Distance to the site's neighbours and change in volume per atom for a set of point defects in crystals that contain germanium

For 8 point defects in crystals that contain germanium we calculated the distance to the site's neighbours and change in volume per atom with PBEsol, running GPAW, and the results are summarised below.

```
crystal,crystal structure,defect,mean distance to neighbours (Å),change in volume (%)
Si2GeC,P-4m2,"Bi-doped, cell of 32 atoms",2.6973,1.412
V3Ge,Pm-3n,"Al-doped, cell of 32 atoms",2.6574,0.380
CdGeP2,I-42d,"In-doped, cell of 32 atoms",2.5542,1.117
Si5Ge,C2/m,3.33% As,2.4419,0.167
Ge,diamond,6.25% B,2.1644,-6.190
SiGe3,P6_3mc,"B-doped, −1.6% biaxial strain in the (0001) plane, cell of 32 atoms",2.1196,-1.128
Ge5C3,P-43m,16.7% N,2.0848,0.009
GeO2,Pbcn,12.5% Ag,2.0373,3.118
```

In this table there is no clear relation between distance to the site's neighbours and change in volume per atom. The distance to the site's neighbours ranges from 2.0373 Å for GeO2 with 12.5% Ag to 2.6973 Å for Bi-doped Si2GeC.